Computed density, elastic constant C44 and elastic constant C13: crystals of space group R3m

MACE calculations with MACE-MPA-0+D3(BJ) give the density, elastic constant C44 and elastic constant C13 listed here for 10 crystals of space group R3m.

```
crystal,density (g/cm³),C44 (GPa),C13 (GPa)
Mg2PbI6,5.2,6,7.35
LaYGeI2,5.4,11,18.70
WSe2,9.3,19,20.02
MoTeSe,7.6,14,27.88
BiSb3Te5Se,6.9,25,28.21
MnBi2Te2Se2,7.5,23,30.06
In2AsP,5.1,20,41.01
Mg5Zn3Se8,5.1,44,45.37
Ga2AsP,4.7,37,46.10
Al2AsP,3.1,34,61.29
```

Crystals with a higher elastic constant C44 mostly have a higher elastic constant C13 as well. The trend fails for BiSb3Te5Se against In2AsP. Elastic constant C44: 25 GPa and 20 GPa. Elastic constant C13: 28.21 GPa and 41.01 GPa. So BiSb3Te5Se has the higher elastic constant C44, yet its elastic constant C13 is lower. Among the 3 crystals that contain phosphorus, the mean elastic constant C13 is 49.47 GPa. Among the others it is 25.37 GPa.

These results say nothing about whether every listed crystal can be made, and some have never existed outside of paper.